Table of minimum optical phonon frequency and bulk modulus for crystals of space group C2/m that contain oxygen

Using MACE, I obtained the minimum optical phonon frequency and bulk modulus of 10 crystals of space group C2/m that contain oxygen at the MACE-MPA-0 level. These calculated values are listed in the table.

```
crystal    min. optical phonon at Γ (cm⁻¹)  bulk modulus (GPa)
FeRuBi2O6                           -189.3               106.2
Mg3CdO4                              137.6               138.1
KHf2RuO6                             -83.8                73.9
MnPt3O8                              128.5               138.2
GdGa3O6                               76.9               115.5
Mg3ZnO4                              141.6               153.8
Ca3PbO4                               59.4                98.4
Mg4HfSiO8                            107.3               145.9
NaLiTi2O4                             97.0               132.5
Cr2CoAuO4                             61.1               138.9
```

The bulk modulus ranges from 73.9 GPa for KHf2RuO6 to 153.8 GPa for Mg3ZnO4. On the whole, the bulk modulus rises with the minimum optical phonon frequency: where the minimum optical phonon frequency is higher, the bulk modulus is mostly higher too. An exception is Mg3CdO4: its minimum optical phonon frequency of 137.6 cm⁻¹ is higher than that of Mg4HfSiO8 (107.3 cm⁻¹), but its bulk modulus is lower, 138.1 GPa compared with 145.9 GPa. The comparison of NaLiTi2O4 with Cr2CoAuO4 runs against the tendency too: the minimum optical phonon frequency is higher for NaLiTi2O4 (97.0 cm⁻¹) than for Cr2CoAuO4 (61.1 cm⁻¹), but the bulk modulus of NaLiTi2O4 (132.5 GPa) is lower than the 138.9 GPa I calculate for Cr2CoAuO4. Averaged over the 3 crystals that contain magnesium, the bulk modulus is 145.9 GPa. For the other crystals the mean is 114.8 GPa. The table reports imaginary phonon frequencies with a negative sign. As I interpret them, these frequencies mean that the structure is not stable in this form.